Mean nearest-neighbour distance, elastic constant C12 and Young's modulus for crystals that contain lead

For each of 14 crystals that contain lead, the mean nearest-neighbour distance, elastic constant C12 and Young's modulus were calculated using PET-OMat-S as implemented in UPET, and the results are collected in the following table.

| crystal | structure | mean nearest-neighbour distance (Å) | C12 (GPa) | Young's modulus (GPa) |
|---|---|---|---|---|
| LiPb | CsCl type | 3.0888 | 17 | 47.38 |
| PbZrO3 | cubic perovskite | 2.2668 | 86 | 199.95 |
| NiMoPb2O6 | Fm-3m | 2.1236 | 107 | 150.41 |
| NdSn2Pb | P4/mmm | 3.4174 | 42 | 36.77 |
| Ge3Pb | P-6m2 | 2.5583 | 29 | 54.99 |
| ZnPbS2 | R-3m | 2.7009 | 60 | 28.54 |
| CaSn2Pb | P4/mmm | 3.3773 | 29 | 49.59 |
| Si2PbC3 | I-4m2 | 1.9740 | 31 | 265.80 |
| Ba3Pb2O7 | I4/mmm | 2.3247 | 43 | 133.02 |
| ZrCuPb | P6_3/mmc | 2.8121 | 75 | 120.41 |
| FeRu2Pb | Heusler | 2.7425 | 157 | 172.41 |
| Fe3Ge2Pb | P6/mmm | 2.5173 | 98 | 157.24 |
| Ge3Sn2Pb2C | R3m | 2.5458 | 33 | 55.11 |
| CdPb3S4 | R-3m | 2.9159 | 46 | 53.18 |

The Young's modulus ranges from 28.54 GPa for ZnPbS2 to 265.80 GPa for Si2PbC3. On the whole, the Young's modulus tends to be lower where the mean nearest-neighbour distance is larger. CaSn2Pb and ZnPbS2 provide a counterexample. The mean nearest-neighbour distance of CaSn2Pb is larger (3.3773 Å against 2.7009 Å), but the Young's modulus of CaSn2Pb is higher (49.59 GPa against 28.54 GPa). A similar mean nearest-neighbour distance does not imply a similar Young's modulus: ZnPbS2 and FeRu2Pb have a mean nearest-neighbour distance of 2.7009 Å and 2.7425 Å respectively, whereas their Young's moduli are 28.54 GPa and 172.41 GPa.